For 6 crystals that contain arsenic I have computed the density, bulk modulus, band gap and volume per atom with r2SCAN, using GPAW. The results are collected in the table below.

| crystal | density (g/cm³) | bulk modulus (GPa) | band gap (eV) | volume per atom (Å³) |
|---|---|---|---|---|
| NbAs2 (I4/mmm) | 8.03 | 144.80 | 0.000 | 16.7 |
| TaAs (NiAs type) | 12.25 | 181.34 | 0.000 | 17.3 |
| LiAs (P4/mmm) | 4.21 | 56.51 | 0.000 | 16.2 |
| Ga5BAs6 (P3m1) | 5.23 | 80.00 | 0.194 | 21.4 |
| Li2Mg2BiAs (P-4m2) | 4.22 | 41.57 | 1.007 | 22.7 |
| AlGa5As6 (P3m1) | 4.99 | 74.86 | 1.103 | 22.9 |

Looking down the table, I see that the crystals with a larger volume per atom mostly show a larger band gap too.